**Calculated density, effective electron mass and minimum direct gap of crystals that contain mercury**

We start from a table of 11 crystals that contain mercury. For each one it gives the density, effective electron mass and minimum direct gap, as calculated with PBE+D3(BJ) in VASP.

| crystal | structure | density (g/cm³) | electron mass (mₑ) | minimum direct gap (eV) |
|---|---|---|---|---|
| HgH4C4N2Cl2 | C2/m | 3.41 | 1.995 | 2.42 |
| CdHg3Cl8 | P-42m | 4.95 | 0.318 | 1.82 |
| CdHg3Br8 | P-42m | 5.64 | 0.255 | 1.49 |
| Hg3Bi2S2Cl8 | C2/m | 5.65 | 1.510 | 3.00 |
| MgZn2HgTe4 | P-4m2 | 5.80 | 0.077 | 0.81 |
| CdHgBr4 | C2/m | 5.93 | 0.289 | 2.03 |
| HgIBr | P-4m2 | 6.16 | 0.186 | 0.86 |
| Hg3B2O6 | R-3c | 7.66 | 1.480 | 2.51 |
| Hg2TeO3 | Pma2 | 7.97 | 0.668 | 2.35 |
| TiHgBi2O6 | P4mm | 8.29 | 0.618 | 2.09 |
| HgO | P3_221 | 10.62 | 1.868 | 1.29 |

As a rule, the minimum direct gap and the effective electron mass rise together here, although the rule need not hold for every pair. A case that runs against it is TiHgBi2O6, whose minimum direct gap of 2.09 eV exceeds the 1.29 eV of HgO, while its effective electron mass of 0.618 mₑ is smaller than the value for HgO, 1.868 mₑ. Splitting the table helps: the 3 crystals that contain chlorine average 2.41 eV in minimum direct gap, while the others average 1.68 eV. The minimum direct gap ranges from 0.81 eV for MgZn2HgTe4 up to 3.00 eV for Hg3Bi2S2Cl8.